Listed below are 9 crystals that contain lead with their effective hole mass, formation energy and volume per atom, as computed with PBEsol in Quantum ESPRESSO.

| crystal | structure | hole mass (mₑ) | formation energy (eV/atom) | volume per atom (Å³) |
|---|---|---|---|---|
| PbSbAsO6 | P312 | 0.639 | -1.363 | 13.81 |
| Pb5Te2S3 | R-3m | 0.115 | -0.469 | 28.48 |
| PbSb2O6 | P-31m | 0.674 | -1.444 | 14.74 |
| LaTiAlPbO6 | P4_2/mmc | 0.865 | -2.874 | 11.42 |
| La2SnPbO6 | R-3 | 1.729 | -2.436 | 15.88 |
| Zn2PbTe2Se | Cm | 0.457 | -0.323 | 29.79 |
| CdPb2Se3 | P-3m1 | 0.322 | -0.509 | 26.14 |
| ZrTiPb2O6 | Fm-3m | 0.441 | -2.436 | 13.03 |
| CaTi2PbO6 | Cmcm | 0.502 | -2.814 | 11.59 |

In general, the volume per atom is larger where the formation energy is higher. Although PbSbAsO6 has a higher formation energy than La2SnPbO6 (-1.363 eV/atom and -2.436 eV/atom), its volume per atom of 13.81 Å³ is smaller than the 15.88 Å³ of La2SnPbO6. Averaged over the 6 crystals that contain oxygen, the formation energy is -2.228 eV/atom. Over the other crystals it is -0.434 eV/atom.